The table lists 7 point defects in crystals that contain tin with their change in volume per atom and distance to the site's neighbours. I calculated all values with PET-OMat-S+D3(BJ) in UPET 0.3.1.

| crystal | crystal structure | defect | change in volume (%) | mean distance to neighbours (Å) |
|---|---|---|---|---|
| SiGeSn2O8 | Cmm2 | Sb-doped, cell of 48 atoms | −0.3 | 2.006 |
| Mg2SiSnN4 | I-4 | Al-doped, cell of 32 atoms | 1.7 | 1.885 |
| SnC | P6_3mc | 6.25% V, +0.8% biaxial strain in the (0001) plane | −1.0 | 2.010 |
| SiGeSnN4 | Pm | 6.25% C | 1.3 | 1.903 |
| Cu2ZnSnS4 | I-4 | Ti-doped, cell of 40 atoms | −1.1 | 2.297 |
| SnSeS | P-3m1 | 12.5% Ta | −0.5 | 2.549 |
| PtSnSe2S2 | P3m1 | 25% Bi | 3.4 | 2.783 |

I find the largest change in volume per atom for PtSnSe2S2 with 25% Bi (3.4 %) and the smallest for Ti-doped Cu2ZnSnS4 (−1.1 %). Sorting by change in volume per atom does not bring the distance to the site's neighbours into any recognisable order.